# Computed band gap, electron affinity and surface energy of selected films that contain phosphorus

Listed below are the band gap, electron affinity and surface energy of 9 films that contain phosphorus. All values were calculated at the PBEsol level, with Quantum ESPRESSO used throughout.

```
crystal             crystal structure    film  band gap (eV)  electron affinity (eV)  surface energy (J/m²)
Ga2In3As3P2(11-20)                R3m   6.2 Å           0.37                     4.7                    0.7
Ga5SbAs2P2(010)                    Cm   8.0 Å           0.91                     4.1                    0.7
Al3P2N(11-20)                    P3m1   7.2 Å           1.49                     4.1                    0.6
Cd2PI(11-20)                     P3m1  10.9 Å           0.97                     4.0                    0.3
Al2PN(11-20)                     P3m1   5.2 Å           1.39                     4.0                    0.8
AlGa2P3(11-20)                   P3m1   3.9 Å           1.90                     3.8                    0.7
Ga3AsP2(100)                     Imm2   3.9 Å           1.68                     3.8                    0.7
Mg3P2(111)                      Pn-3m  13.8 Å           1.24                     3.1                    0.4
AlPO4(110)                     C222_1   5.1 Å           5.72                     2.7                    0.6
```

Where the band gap is larger, the electron affinity is mostly smaller. Not every pair fits. For Al3P2N(11-20) the band gap is 1.49 eV and the electron affinity is 4.1 eV. For Cd2PI(11-20) they are 0.97 eV and 4.0 eV. The electron affinity of Al3P2N(11-20) is larger, although its band gap is larger.

Among the crystals listed, the electron affinity is largest for Ga2In3As3P2(11-20), at 4.7 eV, and smallest for AlPO4(110), at 2.7 eV. For the 3 entries that contain arsenic, the electron affinity averages 4.2 eV. The remaining entries average 3.6 eV.